Calculated densities of states near the Fermi level of crystals of two elements

This table lists the densities of states near the Fermi level of 12 crystals of two elements, which I calculated with revPBE in Elk 10.4.9. The structures used here had already been relaxed with r2SCAN. Unlike the other columns, the mean atomic mass needs no calculation beyond the formula.

```
crystal    structure  DOS within 0.2 eV of the Fermi level (states/eV per atom)  mean atomic mass (u)
PtSi            Pnma                                                       0.23                111.58
PtSi        wurtzite                                                       0.32                111.58
PtSi       CsCl type                                                       0.33                111.58
PtSi       NiAs type                                                       0.36                111.58
PtSi     zinc blende                                                       0.41                111.58
TiMo7           C2/m                                                       0.51                 89.94
AlRu       CsCl type                                                       0.80                 64.03
LaZn       CsCl type                                                       1.06                102.14
LaAg       CsCl type                                                       1.07                123.39
LaMg       CsCl type                                                       1.09                 81.61
ZrCu       CsCl type                                                       1.40                 77.39
LaHg       CsCl type                                                       1.45                169.75
```

The density of states near the Fermi level and the mean atomic mass appear unrelated in this set of crystals. In this table LaHg reaches the highest density of states near the Fermi level, 1.45 states/eV per atom, while PtSi (Pnma) has the lowest density of states near the Fermi level, 0.23 states/eV per atom. Averaged over the 5 crystals that contain silicon, the density of states near the Fermi level is 0.33 states/eV per atom. For the rest it is 1.05 states/eV per atom.